### Sheets that contain selenium compared by layer spacing and density of states near the Fermi level

For 10 sheets that contain selenium, the layer spacing and density of states near the Fermi level shown below come from calculations with PBE+D3(BJ), run in VASP 6.6.1.

```
crystal                        form  layer spacing (Å)  DOS within 0.2 eV of the Fermi level (states/eV per atom)
AlInTeSe2                  2 layers              9.640                                                       0.13
Ta4SeS                     2 layers              9.289                                                       0.56
ZrSnTe2Se2                 2 layers              6.542                                                       0.27
NbTeSe                     5 layers              6.536                                                       1.00
TaSe2       turned 180°, Se over Ta              6.363                                                       0.80
TaMoSe4                    2 layers              6.312                                                       0.59
Ni2TeSe                    3 layers              6.218                                                       0.75
NbMoSeS3                   2 layers              5.986                                                       0.48
ZrSnSe2S2                  3 layers              5.947                                                       0.18
VSn2Se3S3                  2 layers              5.833                                                       0.33
```

Knowing the density of states near the Fermi level of a crystal here says little about its layer spacing. Looking at layer spacing alone, AlInTeSe2 leads with 9.640 Å, and VSn2Se3S3 trails with 5.833 Å.